Here we summarize PBEsol calculations in VASP 6.6.1 of the formation energy and density of states near the Fermi level for 10 crystals that contain mercury. Note that the mean atomic mass comes from the formula alone, not from the calculations.

| crystal | formation energy (eV/atom) | mean atomic mass (u) | DOS within 0.2 eV of the Fermi level (states/eV per atom) |
|---|---|---|---|
| LuYHg6 (R-3m) | -0.4120 | 183 | 0.4 |
| Hg5Te4Se (I4/mmm) | -0.0655 | 159 | 0.5 |
| HgPtSi (half-Heusler) | -0.0104 | 141 | 0.5 |
| HgZnTe2 (R-3m) | -0.1065 | 130 | 0.6 |
| MnHgTe2 (P-3m1) | -0.0983 | 128 | 0.5 |
| TaHgS2 (R-3m) | -0.7987 | 111 | 0.4 |
| Ag2HgSiTeSe3 (Cm) | -0.1832 | 101 | 0.1 |
| HgPbF3 (R3c) | -1.6386 | 93 | 0.6 |
| GaHgO2 (P6_3/mmc) | -1.2235 | 76 | 0.4 |
| Mg2ZnHgS4 (P4mm) | -0.8449 | 55 | 0.1 |

The formation energy and the mean atomic mass tend to move in the same direction here, so crystals with a higher formation energy generally have a higher mean atomic mass. Compare MnHgTe2 and LuYHg6. The formation energy is higher for MnHgTe2 (-0.0983 eV/atom against -0.4120 eV/atom), but the mean atomic mass of MnHgTe2 is lower (128 u against 183 u), contrary to the trend. The formation energy spans from -1.6386 eV/atom for HgPbF3 to -0.0104 eV/atom for HgPtSi.